We calculated the maximum atomic spin moment, volume per atom and density for 6 crystals of three elements with PBEsol in SIESTA 5.4.2, and the results are listed below. The mean atomic mass is worked out from the formula, not from the calculations.

| crystal | structure | max. spin moment of an atom (μB) | volume per atom (Å³) | mean atomic mass (u) | density (g/cm³) |
|---|---|---|---|---|---|
| Cr2CoO4 | spinel | 2.782 | 10.2 | 32 | 5.3 |
| Mn2ZnTe4 | spinel | 3.799 | 26.4 | 98 | 6.2 |
| Fe2PdPt | C2/m | 2.917 | 13.4 | 103 | 12.8 |
| Co3InN | Pm-3m | 0.819 | 11.0 | 61 | 9.2 |
| MnFe2Ni9 | P-3m1 | 3.220 | 10.6 | 58 | 9.0 |
| TaFeO4 | C2/m | 4.017 | 12.8 | 50 | 6.5 |

There is a tendency here: a larger volume per atom usually goes along with a higher mean atomic mass. Mn2ZnTe4 and Fe2PdPt go against this. With 26.4 Å³, Mn2ZnTe4 has the larger volume per atom (for Fe2PdPt it is 13.4 Å³), but the mean atomic mass of Mn2ZnTe4, 98 u, is lower than that of Fe2PdPt, 103 u. The largest volume per atom belongs to Mn2ZnTe4 (26.4 Å³), and the smallest to Cr2CoO4 (10.2 Å³).